# Data for films that contain tellurium: mean nearest-neighbour distance, band gap, electron affinity and surface energy

In the table below, 12 films that contain tellurium are listed together with their mean nearest-neighbour distance, band gap, electron affinity and surface energy, which were calculated with PBEsol using GPAW 26.7.0.

```
crystal            crystal structure    film  mean nearest-neighbour distance (Å)  band gap (eV)  electron affinity (eV)  surface energy (J/m²)
Y2TeO6(10-11)                    R-3  19.5 Å                                 1.97          2.861                    3.15                  0.769
Al2TeC(11-20)                    R3m   7.2 Å                                 2.09          0.781                    3.93                  0.598
ZnTe(10-10)                   P6_3mc   5.0 Å                                 2.49          0.205                    4.04                  0.561
MnCdTeSe(11-20)                  R3m   4.4 Å                                 2.53          0.548                    4.13                  0.293
Ge2TeSe(11-20)                   R3m   6.1 Å                                 2.56          0.453                    4.33                  0.451
MgZnTe2(11-20)                   R3m   8.8 Å                                 2.63          2.092                    3.46                  0.322
YCuTe2(11-20)                   P3m1   8.6 Å                                 2.64          1.082                    3.61                  0.554
Na2Li2TeSe(11-20)                R3m   4.7 Å                                 2.68          2.385                    2.01                  0.248
Ge4SnTe5(010)                     Cm   6.3 Å                                 2.70          0.335                    4.34                  0.446
Sn3Te2Se(11-20)                P-3m1   8.7 Å                                 2.86          0.444                    4.05                  0.331
PbTe(001)                  rock salt   9.7 Å                                 3.12          0.739                    3.78                  0.271
BaTe(110)                  rock salt   9.8 Å                                 3.36          1.471                    2.58                  0.543
```

The band gap ranges from 0.205 eV for ZnTe(10-10) to 2.861 eV for Y2TeO6(10-11). A larger electron affinity tends to go with a smaller band gap in this table. An exception is found in Ge2TeSe(11-20) and ZnTe(10-10): Ge2TeSe(11-20) has the larger electron affinity of the two (4.33 eV against 4.04 eV), yet its band gap is larger than that of ZnTe(10-10) (0.453 eV against 0.205 eV).